## Formation energy, mean nearest-neighbour distance and density for a set of crystals that contain tantalum

Table contents: formation energy, mean nearest-neighbour distance and density of 9 crystals that contain tantalum, from r2SCAN+rVV10 calculations performed with VASP. Unlike the other columns, the mean atomic mass follows from the chemical formula rather than from calculation.

| crystal | mean atomic mass (u) | formation energy (eV/atom) | mean nearest-neighbour distance (Å) | density (g/cm³) |
|---|---|---|---|---|
| Ca2TaBiO6 (Pmm2) | 56.61 | -2.63 | 2.0533 | 5.82 |
| RbNaTa2O6 (Amm2) | 56.64 | -2.93 | 2.1386 | 7.44 |
| Ta2VN3 (P-6) | 75.81 | -1.34 | 2.0506 | 11.81 |
| Hf2TaNbN4 (Pmm2) | 85.86 | -1.68 | 2.2220 | 12.89 |
| TaWTeS3 (P3m1) | 98.09 | -0.87 | 2.4954 | 7.95 |
| TaW2Se4S2 (P3m1) | 103.18 | -0.62 | 2.5061 | 8.43 |
| TaBiC2 (R3m) | 103.49 | 0.62 | 2.1222 | 8.96 |
| Ta3Sb2 (R-3m) | 157.27 | -0.08 | 2.8641 | 12.40 |
| TaPt (CsCl type) | 188.01 | -0.30 | 2.7919 | 18.64 |

In most cases the formation energy is higher where the mean atomic mass is higher. For TaPt and TaBiC2 the trend does not hold: TaPt has the higher mean atomic mass (188.01 u, 103.49 u for TaBiC2), and its formation energy of -0.30 eV/atom is lower than the 0.62 eV/atom of TaBiC2. The formation energy of TaBiC2, 0.62 eV/atom, is the maximum of the set. The minimum, -2.93 eV/atom, belongs to RbNaTa2O6.